## Crystals of space group R32 and their elastic constant C33 and elastic constant C44

The elastic constant C33 and elastic constant C44 in this table came from PET-MAD-S 1.6 calculations run in UPET 0.3.1, one for each of the 10 crystals of space group R32.

| crystal | C33 (GPa) | C44 (GPa) |
|---|---|---|
| Ti3W3Sb2 | 270.5 | 105 |
| Ca3BBr3N2 | 32.0 | 11 |
| InAg5 | 126.3 | 24 |
| TaRu11 | 514.8 | 119 |
| InPd5 | 233.9 | 30 |
| AlInSe3 | 116.8 | 23 |
| VMo2N3 | 573.3 | 132 |
| Zr3W3Sb2 | 227.0 | 79 |
| TaV2N3 | 798.3 | 224 |
| Hf3W3Sb2 | 253.4 | 89 |

We saw elastic constant C44 follow elastic constant C33 in the main, so that a higher elastic constant C33 usually went with a higher elastic constant C44. InPd5 and Zr3W3Sb2 were among the cases that broke the trend. With 233.9 GPa, InPd5 had an elastic constant C33 that was higher than the 227.0 GPa of Zr3W3Sb2, and still its elastic constant C44 of 30 GPa was lower than the 79 GPa of Zr3W3Sb2.